Calculated with revPBE in GPAW, the density of states near the Fermi level, density and lattice parameter a of 10 crystals with the rock-salt structure are collected in the table below. The mean atomic mass is not a calculated result but follows from the formula.

```
crystal	DOS within 0.2 eV of the Fermi level (states/eV per atom)	density (g/cm³)	mean atomic mass (u)	a (Å)
ScBi	0.2	7.537	126.97	6.07
YTe	0.6	6.036	108.25	6.20
TaC	0.3	14.129	96.48	4.49
NbAs	0.9	7.522	83.91	5.29
ScSb	0.2	5.332	83.36	5.92
NbP	0.8	6.252	61.94	5.09
ZrN	0.3	7.176	52.62	4.60
NbC	0.4	7.691	52.46	4.49
VN	0.9	6.038	32.47	4.15
VH	0.8	5.513	25.98	3.97
```

With 6.20 Å, YTe has the largest lattice parameter a listed, while VH has the smallest at 3.97 Å. The table shows a tendency for a larger lattice parameter a to go along with a higher mean atomic mass. Against the tendency, NbP has a larger lattice parameter a than TaC (5.09 Å against 4.49 Å) and still a mean atomic mass that is lower, 61.94 u against 96.48 u.